### Computed density and mean nearest-neighbour distance of crystals that contain germanium

This table holds the density and mean nearest-neighbour distance that I calculated for 11 crystals that contain germanium. The calculations were done with LDA in VASP.

| crystal | structure | density (g/cm³) | mean nearest-neighbour distance (Å) |
|---|---|---|---|
| Pt8Si5Ge3 | Pm | 13.1 | 2.4255 |
| Ni3IrSi3Ge | Pm | 8.7 | 2.3020 |
| ZnGeO3 | R-3 | 6.4 | 1.8881 |
| Ge3Sn2TeSe4 | I4mm | 6.2 | 2.7205 |
| In2Ge2O7 | C2/m | 5.8 | 1.8110 |
| Ge4Se3S | P4/mmm | 5.6 | 2.7069 |
| Ge3C5 | Cm | 5.6 | 1.7659 |
| SiGeO4 | P-42_1m | 5.4 | 1.7866 |
| Ge2SeS3 | R-3m | 4.6 | 2.4245 |
| Ca6SiGeO2 | P4/mmm | 3.2 | 2.4917 |
| Al4Ge | R-3m | 2.4 | 2.4690 |

Comparing the mean nearest-neighbour distance with the density, I find no consistent pattern. The highest density in the table belongs to Pt8Si5Ge3 (13.1 g/cm³), the lowest to Al4Ge (2.4 g/cm³).